Data set: surface energy and maximum atomic spin moment of films that contain cerium

For each of 7 films that contain cerium, the file records the surface energy and maximum atomic spin moment as calculated with PBEsol using VASP 6.6.1.

\begin{tabular}{lrrrr}
\hline
crystal & crystal structure & film & surface energy (J/m²) & max. spin moment of an atom (μB) \\
\hline
CeB6(111) & Pm-3m & 4.7 Å & 1.89 & 0.489 \\
CeRuPO(100) & P4/nmm & 7.9 Å & 1.76 & 0.455 \\
CeFeSi(100) & P4/nmm & 6.0 Å & 1.61 & 0.000 \\
CeNi2As2(100) & I4/mmm & 8.0 Å & 1.44 & 0.674 \\
CeCuSb2(100) & P4/nmm & 8.7 Å & 1.04 & 0.759 \\
Ce2O3(0001) & P-3m1 & 17.8 Å & 0.81 & 0.913 \\
Na2CeYSe4(010) & C2/m & 4.2 Å & 0.62 & 0.969 \\
\hline
\end{tabular}

In most cases, the entries with a larger maximum atomic spin moment are those with a lower surface energy. The trend does not hold for CeB6(111) and CeFeSi(100). Although CeB6(111) has the larger maximum atomic spin moment of the two (0.489 μB versus 0.000 μB), its surface energy of 1.89 J/m² is higher than that of CeFeSi(100) (1.61 J/m²). At 1.89 J/m², the surface energy of CeB6(111) is the highest in the table, whereas that of Na2CeYSe4(010), at 0.62 J/m², is the lowest.